# Computed band gaps for crystals that contain arsenic

Below are 8 crystals that contain arsenic with their band gaps. We computed them with AM05, using Elk. The relaxed structures come from PBE. Unlike the other columns, the mean atomic mass follows directly from the formula.

```
crystal	structure	mean atomic mass (u)	band gap (eV)
In2SbAs	R3m	106.58	0.0
In2SbAs	P3m1	106.58	0.0
AlIn2As3	P3m1	80.23	0.0
In4SbAs2P	P-42m	95.23	0.0
Al2SbAs	R3m	62.66	0.4
AlBSbAs	R3m	58.62	0.7
CaMgAsBr	Pmm2	54.80	1.0
BAs	zinc blende	42.87	1.2
```

In most cases, the crystal with the higher mean atomic mass has the smaller band gap. Of the crystals, 4 contain indium. Their mean band gap is 0.0 eV, against 0.8 eV for the others.